### A table of minimum direct gaps for crystals of space group R-3

Using PBE in FLEUR, we calculated the minimum direct gaps of 9 crystals of space group R-3, and the results are listed below. Structure relaxation was done separately, with PBEsol, ahead of the calculations reported here. The mean atomic mass is not a calculated result. It follows directly from the formula.

| crystal | minimum direct gap (eV) | mean atomic mass (u) |
|---|---|---|
| YAlO3 | 4.90 | 32.78 |
| LiTaO3 | 4.53 | 47.18 |
| Al3InO6 | 3.87 | 29.18 |
| LiBiF6 | 2.98 | 41.24 |
| Li8PbO6 | 2.73 | 23.91 |
| ZnGeO3 | 2.62 | 37.20 |
| Ba2TaBiO6 | 2.58 | 76.06 |
| Ba2TaSbO6 | 1.79 | 67.34 |
| TeSO6 | 1.54 | 31.96 |

The table spans minimum direct gap values from 1.54 eV for TeSO6 up to 4.90 eV for YAlO3. In this table, minimum direct gap and mean atomic mass show no clear relation to each other.